Each row gives one of 9 crystals of three elements, with the density and band gap calculated with PBE in ABINIT.

```json
[
  {"crystal": "RbPbCl3", "structure": "cubic perovskite", "density (g/cm³)": 3.56, "band gap (eV)": 2.20},
  {"crystal": "GeSn3O8", "structure": "Immm", "density (g/cm³)": 6.52, "band gap (eV)": 0.65},
  {"crystal": "Al4AsP3", "structure": "Cm", "density (g/cm³)": 2.66, "band gap (eV)": 1.50},
  {"crystal": "Ag2ClF", "structure": "P4/mmm", "density (g/cm³)": 5.91, "band gap (eV)": 0.34},
  {"crystal": "Zn2TeS", "structure": "R3m", "density (g/cm³)": 4.87, "band gap (eV)": 0.28},
  {"crystal": "Al4NiPt3", "structure": "R3", "density (g/cm³)": 10.91, "band gap (eV)": 0.00},
  {"crystal": "K3AuO", "structure": "Pm-3m", "density (g/cm³)": 3.64, "band gap (eV)": 0.57},
  {"crystal": "RbGeI3", "structure": "cubic perovskite", "density (g/cm³)": 4.16, "band gap (eV)": 0.58},
  {"crystal": "Al5InN6", "structure": "Cm", "density (g/cm³)": 4.03, "band gap (eV)": 2.54}
]
```

- The band gap ranges from 0.00 eV for Al4NiPt3 to 2.54 eV for Al5InN6.
- A higher density mostly goes with a smaller band gap.
- GeSn3O8 runs against this: its density is higher than that of Zn2TeS (6.52 g/cm³ against 4.87 g/cm³), yet its band gap is larger (0.65 eV against 0.28 eV).
- Al5InN6 and Al4AsP3 form a further exception: Al5InN6 has the higher density (4.03 g/cm³ against 2.66 g/cm³), yet its band gap is larger than that of Al4AsP3 (2.54 eV against 1.50 eV).